Table of Young's modulus and mean nearest-neighbour distance for crystals that contain tellurium

Below are r2SCAN+rVV10 values of Young's modulus and mean nearest-neighbour distance for 9 crystals that contain tellurium, all calculated with the unnamed plane-wave code.

```
crystal               Young's modulus (GPa)  mean nearest-neighbour distance (Å)
Bi5SbTe3Se3 (P3m1)                     51.5                                 3.01
Sn2Te (P2_1/m)                         38.5                                 2.80
GeSnTe (P2_1/m)                        38.5                                 2.66
W2Te3S (Cm)                            77.5                                 2.56
Al4TeSe2S (P3m1)                       45.6                                 2.47
MoTeS (R3m)                            81.8                                 2.52
In4TeSe2S (P3m1)                       38.2                                 2.67
Zn3Hg3TeSe3S2 (P31m)                   51.8                                 2.46
VTe2 (Pa-3)                           107.7                                 2.81
```

Bi5SbTe3Se3 has the largest mean nearest-neighbour distance (3.01 Å) and Zn3Hg3TeSe3S2 the smallest mean nearest-neighbour distance (2.46 Å). Knowing the Young's modulus of a crystal here says little about its mean nearest-neighbour distance.